Zinc vacancies compared by defect formation energy, outward shift of the neighbours and maximum gap near the Fermi level

For 12 zinc vacancies the table gives defect formation energy, outward shift of the neighbours and maximum gap near the Fermi level. The numbers were calculated with r2SCAN, run in VASP.

| crystal | crystal structure | defect | defect formation energy (eV) | mean outward shift of neighbours (Å) | max. gap near the Fermi level (eV) |
|---|---|---|---|---|---|
| Zn5TeSeS3 | Imm2 | Zn vacancy (site 2 of 5), cell of 29 atoms | 2.31 | −0.295 | 0.70 |
| Zn2TeS | R3m | Zn vacancy (next to 3 S and 1 Te), cell of 27 atoms | 2.37 | 0.055 | 1.48 |
| Zn3Te2Se | P3m1 | Zn vacancy (site 4 of 6), cell of 35 atoms | 2.38 | −0.181 | 0.99 |
| Zn3SiGe2N6 | C2/m | Zn vacancy (site 1 of 2), cell of 35 atoms | 2.40 | 0.070 | 2.00 |
| CaZn2P2 | P-3m1 | Zn vacancy, cell of 29 atoms | 2.47 | 0.023 | 1.13 |
| Zn5HgSe6 | Pm | Zn vacancy (site 1 of 5), cell of 23 atoms | 3.50 | −0.088 | 1.32 |
| Mg4ZnO5 | R-3m | Zn vacancy, cell of 39 atoms | 5.99 | 0.076 | 4.50 |
| MgZn3O4 | P3m1 | Zn vacancy (site 1 of 3), cell of 31 atoms | 6.14 | 0.181 | 1.68 |
| Zn4GeSnO8 | F-43m | Zn vacancy, cell of 27 atoms | 6.16 | 0.120 | 1.44 |
| ZnN2O6 | Pa-3 | Zn vacancy, cell of 35 atoms | 6.38 | 0.099 | 3.63 |
| ZnAl2O4 | spinel | Zn vacancy, cell of 27 atoms | 6.87 | 0.098 | 4.16 |
| CaZnF4 | I4_1/a | Zn vacancy, cell of 23 atoms | 9.23 | 0.447 | 6.45 |

The Zn vacancy in CaZnF4 has the largest maximum gap near the Fermi level in the table, 6.45 eV, while the Zn vacancy in Zn5TeSeS3 has the smallest, 0.70 eV. A larger outward shift of the neighbours usually comes with a larger maximum gap near the Fermi level here, with some exceptions. Take the Zn vacancy in MgZn3O4 and the Zn vacancy in Mg4ZnO5: the outward shift of the neighbours is larger for the Zn vacancy in MgZn3O4 (0.181 Å against 0.076 Å), but the maximum gap near the Fermi level is smaller (1.68 eV against 4.50 eV). The same thing happens with the Zn vacancy in Zn4GeSnO8 and the Zn vacancy in Zn3SiGe2N6. The Zn vacancy in Zn4GeSnO8 has the larger outward shift of the neighbours of the two, 0.120 Å compared with 0.070 Å, and still its maximum gap near the Fermi level of 1.44 eV is smaller than that of the Zn vacancy in Zn3SiGe2N6, which is 2.00 eV. The 3 crystals that contain selenium have a mean maximum gap near the Fermi level of 1.00 eV. For the others it is 2.94 eV. The defects are neutral, and their energies refer to atoms exchanged with the pure elements.